**Table of elastic constant C11, lattice parameter c and bulk modulus: crystals of space group P6_222**

The elastic constant C11, lattice parameter c and bulk modulus of 6 crystals of space group P6_222 were computed with UPET, using PET-MAD-S 1.6, and are shown in the following table.

| crystal | C11 (GPa) | c (Å) | bulk modulus (GPa) |
|---|---|---|---|
| TaGe2 | 269.29 | 6.7391 | 140.3 |
| NbSi2 | 340.71 | 6.5786 | 162.2 |
| MoSi2 | 348.83 | 6.5752 | 169.0 |
| MoPb2 | 145.65 | 7.5835 | 95.1 |
| NbPb2 | 149.43 | 7.6809 | 91.8 |
| NbGe2 | 265.99 | 6.7738 | 137.9 |

There is a tendency for the elastic constant C11 to be higher when the bulk modulus is higher. Compare MoPb2 with NbPb2. The bulk modulus of MoPb2 is higher (95.1 GPa against 91.8 GPa), while its elastic constant C11 is lower (145.65 GPa against 149.43 GPa), contrary to the tendency.